## Computed densities for crystals that contain palladium

For 12 crystals that contain palladium, we calculated the densities with PBE, using VASP. The results are collected in the table below. The mean atomic mass needs no calculation beyond the formula of each crystal.

| crystal | mean atomic mass (u) | density (g/cm³) |
|---|---|---|
| AuPd3Pt (Pmmn) | 142 | 14.908 |
| CuPdIr2B2 (Cc) | 96 | 12.991 |
| AgPd (R-3m) | 107 | 10.849 |
| PdPtSi2 (P2_1/m) | 89 | 9.754 |
| FePd (NiAs type) | 81 | 9.680 |
| NiPdAs (P-62m) | 80 | 9.331 |
| MnFePd2 (P4/mmm) | 81 | 9.297 |
| Co3PdSiGe (Pmma) | 64 | 8.592 |
| Ni3PdSiGe (P2_1/m) | 64 | 8.545 |
| LaGaPd2Sb (Pma2) | 109 | 8.343 |
| KPd2As2 (P4/mmm) | 80 | 6.332 |
| ScZnAlPd (F-43m) | 61 | 6.182 |

Crystals with a higher mean atomic mass mostly show a higher density too, although not every pair need follow this. LaGaPd2Sb and FePd run against this pattern. LaGaPd2Sb has the higher mean atomic mass (109 u vs. 81 u), and still its density, 8.343 g/cm³, is lower than the 9.680 g/cm³ found for FePd. What makes LaGaPd2Sb less dense than FePd, even with its heavier atoms, is the space each atom takes up: 21.6 Å³, against 13.9 Å³. AuPd3Pt has the highest density in the table, at 14.908 g/cm³, and ScZnAlPd has the lowest density, at 6.182 g/cm³. Because PBE usually overestimates volumes by a small amount, the resulting densities are slightly too low.